All 9 films with (110) faces in the table were run with r2SCAN in GPAW 26.7.0, and the columns give band gap, surface energy and electron affinity.

```
crystal        crystal structure    film  band gap (eV)  surface energy (J/m²)  electron affinity (eV)
RbBr(110)              rock salt  14.9 Å            4.4                  0.227                     1.3
Li2Se(110)          antifluorite  17.0 Å            3.6                  0.493                     1.9
Ba2YTaO6(110)              Fm-3m  11.9 Å            2.8                  1.487                     2.6
Cd3TeSe2(110)             Cmc2_1   4.3 Å            2.5                  0.258                     3.5
BN(110)              zinc blende   5.1 Å            3.2                  2.872                     3.5
ZrCoBi(110)         half-Heusler   4.4 Å            0.3                  1.456                     3.7
Nb2O5(110)                  C2/m   3.7 Å            3.0                  0.657                     4.1
AgGaS2(110)                I-42d   8.2 Å            2.1                  0.460                     4.1
TiSnS4(110)                 Imma   5.0 Å            1.2                  0.345                     5.1
```

Crystals with a larger band gap mostly have a smaller electron affinity, though not in every case. Against the tendency, Nb2O5(110) and Cd3TeSe2(110) stand the other way round in electron affinity: Nb2O5(110) has the larger band gap (3.0 eV vs. 2.5 eV), but an electron affinity of 4.1 eV, which is larger than 3.5 eV. Of all entries, TiSnS4(110) shows the largest electron affinity, 5.1 eV, and RbBr(110) the smallest, 1.3 eV.